The table lists the change in volume per atom and density of states near the Fermi level of 9 point defects in crystals that contain titanium, calculated with PBEsol in the unnamed code.

```json
[
  {"crystal": "Ti7C3N4", "crystal structure": "R3m", "defect": "14.3% Zr", "change in volume (%)": 4.035, "DOS within 0.4 eV of the Fermi level (states/eV per atom)": 0.306},
  {"crystal": "Ti", "crystal structure": "hcp", "defect": "La-doped, cell of 36 atoms", "change in volume (%)": 2.025, "DOS within 0.4 eV of the Fermi level (states/eV per atom)": 1.325},
  {"crystal": "TiAlCo2", "crystal structure": "Heusler", "defect": "Cd-doped, cell of 32 atoms", "change in volume (%)": 1.164, "DOS within 0.4 eV of the Fermi level (states/eV per atom)": 0.587},
  {"crystal": "Ti6SiGe2", "crystal structure": "P-62m", "defect": "Sb-doped, cell of 54 atoms", "change in volume (%)": 1.113, "DOS within 0.4 eV of the Fermi level (states/eV per atom)": 0.706},
  {"crystal": "Ti4Si3Ge", "crystal structure": "Fmmm", "defect": "Sc-doped, cell of 32 atoms", "change in volume (%)": 1.072, "DOS within 0.4 eV of the Fermi level (states/eV per atom)": 0.618},
  {"crystal": "TiAl", "crystal structure": "C2/m", "defect": "Nb-doped, cell of 36 atoms", "change in volume (%)": 0.255, "DOS within 0.4 eV of the Fermi level (states/eV per atom)": 0.674},
  {"crystal": "Ti10Ga6C", "crystal structure": "P-31m", "defect": "3.33% Ta", "change in volume (%)": 0.184, "DOS within 0.4 eV of the Fermi level (states/eV per atom)": 0.898},
  {"crystal": "ZrHfTi2N4", "crystal structure": "I-4m2", "defect": "Mo-doped, cell of 32 atoms", "change in volume (%)": 0.136, "DOS within 0.4 eV of the Fermi level (states/eV per atom)": 0.403},
  {"crystal": "TiAu2", "crystal structure": "I4/mmm", "defect": "Zn-doped, cell of 27 atoms", "change in volume (%)": -0.400, "DOS within 0.4 eV of the Fermi level (states/eV per atom)": 0.737}
]
```

Knowing the change in volume per atom of a crystal in this table says little about its density of states near the Fermi level. The highest density of states near the Fermi level belongs to La-doped Ti, the lowest to Ti7C3N4 with 14.3% Zr.